Calculations with PBE in VASP gave the densities of states near the Fermi level of 7 crystals of space group I4/m, which are collected in the table. The structures used were those relaxed previously with PBEsol, a separate method. Mean atomic masses follow from the formulas alone and are not part of the computed results.

\begin{tabular}{lrr}
\hline
crystal & DOS within 0.2 eV of the Fermi level (states/eV per atom) & mean atomic mass (u) \\
\hline
Sr2HfRuO6 & 0.27 & 55.1 \\
CuWPb2O6 & 0.29 & 75.8 \\
Al4Pt & 0.38 & 60.6 \\
Sr2RuSnO6 & 0.49 & 49.1 \\
CuWPb2S6 & 0.57 & 85.4 \\
CuWPb2Se6 & 0.70 & 113.6 \\
Ba4Sr & 1.22 & 127.4 \\
\hline
\end{tabular}

A higher density of states near the Fermi level mostly goes together with a higher mean atomic mass in this table. Sr2RuSnO6 and CuWPb2O6 do not follow the tendency. The density of states near the Fermi level is 0.49 states/eV per atom for Sr2RuSnO6 and 0.29 states/eV per atom for CuWPb2O6, so higher for Sr2RuSnO6, while the mean atomic mass of Sr2RuSnO6 (49.1 u) is lower than that of CuWPb2O6 (75.8 u). Along CuWPb2O6 0.29 states/eV per atom, CuWPb2S6 0.57 states/eV per atom, CuWPb2Se6 0.70 states/eV per atom, where a single element moves down its group, the density of states near the Fermi level increases from each member to the next. Among these crystals the density of states near the Fermi level is highest for Ba4Sr (1.22 states/eV per atom) and lowest for Sr2HfRuO6 (0.27 states/eV per atom). The mean density of states near the Fermi level is 0.35 states/eV per atom among the 3 crystals that contain oxygen and 0.72 states/eV per atom among the remainder.